## The volume per atom and formation energy of crystals of space group Amm2 that contain carbon

The table below lists the volume per atom and formation energy of 10 crystals of space group Amm2 that contain carbon, which I calculated with MACE-MPA-0 in MACE.

```
crystal	volume per atom (Å³)	formation energy (eV/atom)
Ge3Sn4C	25.77	0.29
GePb4C3	21.81	1.20
Si3Ge3SnC	20.11	0.21
Si4Ge3C	18.59	0.23
In2W2PC	16.82	0.25
In2W2BC	15.15	0.31
Nb3CN2	11.82	-0.66
Ta3CN2	11.51	-0.75
WMo5C6	10.28	-0.09
V3CN2	9.59	-0.58
```

As a rough rule, the larger the volume per atom, the higher the formation energy, with some exceptions. Not every pair fits. For Si3Ge3SnC and In2W2BC the volume per atom is 20.11 Å³ and 15.15 Å³, the formation energy 0.21 eV/atom and 0.31 eV/atom, so Si3Ge3SnC has the lower formation energy in spite of its larger volume per atom.

Of the crystals in the table, GePb4C3 has the highest formation energy (1.20 eV/atom) and Ta3CN2 the lowest (−0.75 eV/atom). Among the 3 crystals that contain nitrogen, the formation energy averages −0.66 eV/atom. Among the others it averages 0.34 eV/atom. Down the group, the formation energy goes down without a break: V3CN2 −0.58 eV/atom, Nb3CN2 −0.66 eV/atom, Ta3CN2 −0.75 eV/atom.